### Maximum shift of a host atom and outward shift of the neighbours of point defects in crystals that contain manganese

The table lists maximum shift of a host atom and outward shift of the neighbours for 8 point defects in crystals that contain manganese, calculated with MACE-MPA-0 in MACE.

```
crystal	crystal structure	defect	max. shift of a host atom (Å)	mean outward shift of neighbours (Å)
Li2MnN2	P-3m1	Mn vacancy, cell of 44 atoms	0.39	0.17
Mn3Cd2O8	P6_3mc	Cd vacancy (6-fold site), cell of 25 atoms	0.13	0.08
Rb3Mn2Cl7	I4/mmm	Rb vacancy (12-fold site), cell of 23 atoms	0.14	0.00
MnAlGe	P4/nmm	Al-on-Mn antisite, cell of 24 atoms	0.14	0.04
MnFe	CsCl type	Fe-on-Mn antisite, cell of 32 atoms	0.01	0.00
MnBe2Co	Heusler	Mn vacancy, cell of 31 atoms	0.19	-0.19
MnH2O2	–	O vacancy, sheet, cell of 34 atoms	1.05	-1.05
LiMn2Se4	spinel	Li-on-Mn antisite, cell of 28 atoms	0.22	0.15
```

The maximum shift of a host atom ranges from 0.01 Å for the Fe-on-Mn antisite in MnFe up to 1.05 Å for the O vacancy in MnH2O2. Knowing the outward shift of the neighbours of a crystal in this table tells little about its maximum shift of a host atom.